The table lists the elastic constant C44 and shear modulus of 16 crystals that contain phosphorus, calculated with PBEsol in the unnamed plane-wave code. Such calculations leave open whether all these crystals can be made, and several of them exist only as calculated structures.

```
crystal,structure,C44 (GPa),shear modulus (GPa)
LuPd4P2,P4_2/mnm,67.9,29.8
Ga2SbP,I-42d,52.2,40.8
AlGa2In2P5,I-4m2,53.0,41.3
AlIn3P3N,P3m1,28.9,34.1
MgCuP,P6_3/mmc,16.7,31.0
BeAl2SiP4,I-42m,68.9,54.8
NaZnP,P6_3mc,3.7,18.0
InBP2,P-4m2,69.1,55.3
Al6PN5,P31m,86.9,95.8
ScPO4,I-4,20.3,15.6
InBPN,R3m,52.3,75.8
B5SbAsP3,R3m,114.2,120.6
In2SbP,R3m,21.2,23.7
BaLiP,P-62m,31.2,16.6
AlGa4P5,I-4m2,65.2,51.4
In3SbP2,I-4m2,33.5,26.1
```

Of all entries, B5SbAsP3 reaches the highest shear modulus (120.6 GPa), while ScPO4 stays at the lowest (15.6 GPa). In most pairs of crystals, the one with the higher elastic constant C44 also has the higher shear modulus. Compare BaLiP with MgCuP: BaLiP has the higher elastic constant C44 (31.2 GPa versus 16.7 GPa) but the lower shear modulus (16.6 GPa versus 31.0 GPa). The mean shear modulus is 83.9 GPa for the 3 crystals that contain boron and 36.8 GPa for all others.